The table below lists the surface energy and work function of 11 films with (10-10) faces, which I calculated with PBEsol in GPAW 26.7.0.

| crystal | crystal structure | film | surface energy (J/m²) | work function (eV) |
|---|---|---|---|---|
| ZrRuAs(10-10) | P-62m | 17.0 Å | 2.3 | 3.730 |
| Ti(10-10) | hcp | 15.1 Å | 2.2 | 3.967 |
| CoNi(10-10) | R-3m | 4.2 Å | 2.8 | 4.795 |
| YGaPb(10-10) | P-62m | 6.6 Å | 0.9 | 3.592 |
| AlNi(10-10) | R-3m | 3.9 Å | 1.8 | 4.534 |
| Zr2AlN(10-10) | P6_3/mmc | 8.4 Å | 2.3 | 3.924 |
| ZrNbC2(10-10) | R-3m | 3.7 Å | 3.0 | 3.207 |
| CrFeTe2(10-10) | P-3m1 | 10.4 Å | 0.8 | 4.605 |
| GeSn2C(10-10) | P6_3mc | 13.5 Å | 0.5 | 4.607 |
| NbW2(10-10) | CdI2 type | 11.7 Å | 3.6 | 4.280 |
| CuRu(10-10) | R-3m | 4.5 Å | 2.5 | 4.705 |

The work function and the surface energy do not appear to be related in any clear way here. I obtain the largest work function for CoNi(10-10), with 4.795 eV, and the smallest for ZrNbC2(10-10), with 3.207 eV.